Results for crystals of space group Immm that contain carbon: volume per atom and lattice parameter b

The table lists the volume per atom and lattice parameter b of 8 crystals of space group Immm that contain carbon. All values were calculated with MACE-MPA-0 in MACE 0.3.16.

```
crystal	volume per atom (Å³)	b (Å)
Zr2TiC3	12.36	4.624
Zr3CN2	12.46	4.622
Sc3RuC4	11.49	4.581
Zr2Hf3CN4	11.99	4.571
Hf3CN2	11.85	4.543
Ta6NbC7	11.21	4.476
Ta2CrC3	10.36	4.371
Ti3CN2	9.67	4.254
```

In most pairs of crystals, the one with the larger volume per atom also has the larger lattice parameter b. Zr3CN2 and Zr2TiC3 break the tendency. With 12.46 Å³, the volume per atom of Zr3CN2 is larger than the 12.36 Å³ of Zr2TiC3. Its lattice parameter b, 4.622 Å, is smaller than the 4.624 Å of Zr2TiC3. Averaged over the 3 crystals that contain zirconium, the lattice parameter b is 4.606 Å. Averaged over the others, it is 4.445 Å. The series Ti3CN2 4.254 Å, Zr3CN2 4.622 Å, Hf3CN2 4.543 Å replaces one element by the next one down its group. The lattice parameter b does not follow one direction. The lattice parameter b ranges from 4.254 Å for Ti3CN2 to 4.624 Å for Zr2TiC3.